# Table of lattice parameter a, bulk modulus and formation energy for crystals with the half-Heusler structure

Entries: 9 crystals with the half-Heusler structure. For each, lattice parameter a, bulk modulus and formation energy as calculated with r2SCAN (GPAW).

```
crystal   a (Å)  bulk modulus (GPa)  formation energy (eV/atom)
NbFeP    5.5361              218.50                      -0.628
NbFeBi   6.0514              158.90                       0.146
AlCuRu   5.7497              157.05                       0.193
ScNiSb   6.0766              113.10                      -1.003
ScAuSn   6.4689              100.77                      -0.872
LiZnP    5.7045               68.78                      -0.653
LiAlGe   5.9870               61.74                      -0.346
CaMgGe   6.7687               45.26                      -0.569
LiCdBi   6.8544               37.02                      -0.342
```

Where the bulk modulus is higher, the lattice parameter a is mostly smaller. Counterexample: bulk modulus of NbFeBi is higher than that of LiZnP (158.90 GPa, 68.78 GPa), yet the lattice parameter a of NbFeBi is larger (6.0514 Å, 5.7045 Å). ScNiSb and LiAlGe also go against the trend: ScNiSb has the higher bulk modulus (113.10 GPa vs. 61.74 GPa), but its lattice parameter a is larger (6.0766 Å vs. 5.9870 Å). Range of bulk modulus: from 37.02 GPa for LiCdBi to 218.50 GPa for NbFeP.